Computed density, mean nearest-neighbour distance and formation energy for a set of crystals that contain selenium

In this example, 12 crystals that contain selenium are compared. Their density, mean nearest-neighbour distance and formation energy were calculated with PBEsol, using GPAW 26.7.0. The mean atomic mass is not calculated in the same way as the other columns. It is obtained from the formula alone.

```
crystal	density (g/cm³)	mean atomic mass (u)	mean nearest-neighbour distance (Å)	formation energy (eV/atom)
Pb2SeS (P4/mmm)	8.08	131	3.00	-0.53
Ga4Te5Se (P1)	5.57	100	2.55	-0.32
ZrSnSe2S2 (Cmm2)	4.86	72	2.55	-0.78
Li2Ga2Se3S (Cm)	3.95	53	2.36	-0.78
Ir3Se8 (R-3)	9.54	110	2.47	-0.33
Ti3SeS2 (P-6m2)	5.28	48	2.47	-1.51
Ge3SnTeSe3 (P4/mmm)	6.07	88	2.87	-0.20
Pb2SeS (C2/m)	8.10	131	2.98	-0.54
Mg8SeS7 (P3m1)	2.25	31	2.45	-1.39
Ti2SeS (Pmc2_1)	5.43	52	2.45	-1.36
PtPb3TeSe3 (P4/mmm)	9.38	148	2.92	-0.19
Ge3Bi2Te3Se3 (C2/m)	6.90	114	2.82	-0.16
```

When the crystals are compared in pairs, the one with the higher mean atomic mass usually also has the higher density. An exception to this tendency is formed by Pb2SeS (P4/mmm) and Ir3Se8. The mean atomic mass of Pb2SeS (P4/mmm) is higher (131 u against 110 u), yet its density (8.08 g/cm³) is lower than that of Ir3Se8 (9.54 g/cm³). The lower density of Pb2SeS (P4/mmm) may seem surprising, since its atoms are heavier than those of Ir3Se8. The reason is that each atom occupies more space, 26.99 Å³ against 19.12 Å³. Another exception is seen when ZrSnSe2S2 is compared with Ti2SeS. Although the mean atomic mass of ZrSnSe2S2 is higher (72 u versus 52 u), the density of ZrSnSe2S2 is lower, with 4.86 g/cm³ against 5.43 g/cm³. Although the atoms of ZrSnSe2S2 are heavier, it is the less dense of the two. This is explained by the room they take up: the volume per atom is 24.62 Å³ for ZrSnSe2S2, compared with 15.81 Å³ for Ti2SeS. A mean density of 8.52 g/cm³ is found for the 3 crystals that contain lead, and one of 5.54 g/cm³ for all the others.